# Crystals of space group P4mm: Debye temperature and maximum zone-centre phonon frequency without LO shift

We ran PET-OMAD-S calculations in UPET on 11 crystals of space group P4mm, and what you see in the table are the resulting Debye temperature and maximum zone-centre phonon frequency without LO shift.

```
crystal     elastic Debye temperature (K)  max. phonon at Γ, no LO shift (cm⁻¹)
Cu2Ag2TeSe                          116.5                                160.92
CuRuMo2                             312.2                                223.04
TiCuRuW                             351.8                                273.92
Ti2CuAu                             350.9                                294.20
Al3NiIrRu                           478.5                                398.01
Ca2LaPC                             272.0                                483.29
Ti2Nb2CN3                           737.7                                630.80
Zr2Nb2CN3                           636.6                                649.92
Nb2V2CN3                            652.5                                667.77
Hf2Nb2CN3                           558.0                                677.62
CrReO6                              515.6                                929.16
```

The Debye temperature spans from 116.5 K for Cu2Ag2TeSe up to 737.7 K for Ti2Nb2CN3. If you sort by Debye temperature, you'll see that the maximum zone-centre phonon frequency without LO shift mostly goes up along with it, so a higher Debye temperature tends to come with a higher maximum zone-centre phonon frequency without LO shift.

Against the trend, Ti2Nb2CN3 has a higher Debye temperature than CrReO6, 737.7 K against 515.6 K, and a maximum zone-centre phonon frequency without LO shift that is lower, 630.80 cm⁻¹ against 929.16 cm⁻¹. In the series Ti2Nb2CN3 737.7 K, Zr2Nb2CN3 636.6 K, Hf2Nb2CN3 558.0 K, one element is swapped for the next one down its group, and the Debye temperature decreases at each step. It is worth keeping in mind that some of these crystals exist only on paper. The calculations say nothing about whether each one can actually be made.